**The mean nearest-neighbour distance and density of crystals of space group I4_1/amd**

Using r2SCAN as implemented in the unnamed code, the mean nearest-neighbour distance and density were computed for 9 crystals of space group I4_1/amd. The table summarizes these values.

```
crystal  mean nearest-neighbour distance (Å)  density (g/cm³)
HfSnO4                                 1.961              7.7
Sb                                     3.115              6.9
LaAgO2                                 2.418              6.9
ZrS2                                   2.543              3.6
PaBr4                                  2.835              5.7
NaGdO2                                 2.330              6.2
TaBO4                                  1.564              8.0
TaGaO4                                 1.839              7.9
TaAlO4                                 1.773              7.1
```

The density ranges from 3.6 g/cm³ for ZrS2 to 8.0 g/cm³ for TaBO4. Crystals with a higher density tend to have a smaller mean nearest-neighbour distance, although the relation is not strict. Not every pair follows this rule. With 6.9 g/cm³ against 3.6 g/cm³, Sb has a higher density than ZrS2, but its mean nearest-neighbour distance is larger: 3.115 Å compared with 2.543 Å.